**Calculated elastic constant C44, volume per atom and elastic constant C12 of crystals with the zinc-blende structure**

We calculated the elastic constant C44, volume per atom and elastic constant C12 of 10 crystals with the zinc-blende structure using r2SCAN as implemented in the unnamed code. The table below collects the values.

| crystal | C44 (GPa) | volume per atom (Å³) | C12 (GPa) |
|---|---|---|---|
| CuTe | 13.7 | 24.9 | 59.78 |
| CuSe | 19.0 | 20.1 | 73.80 |
| HgS | 22.3 | 26.1 | 53.60 |
| CuS | 27.4 | 17.2 | 87.06 |
| CdO | 28.8 | 16.3 | 103.96 |
| CuO | 35.8 | 11.1 | 154.85 |
| AlSb | 41.2 | 29.5 | 40.54 |
| TiC | 68.1 | 13.1 | 155.62 |
| SiGe | 76.9 | 21.3 | 52.02 |
| NbC | 84.4 | 14.1 | 170.96 |

Where the elastic constant C12 was higher, the volume per atom was usually smaller. The tendency did not hold for NbC and CuO. Although NbC had the higher elastic constant C12, 170.96 GPa against 154.85 GPa, its volume per atom was larger (14.1 Å³ against 11.1 Å³).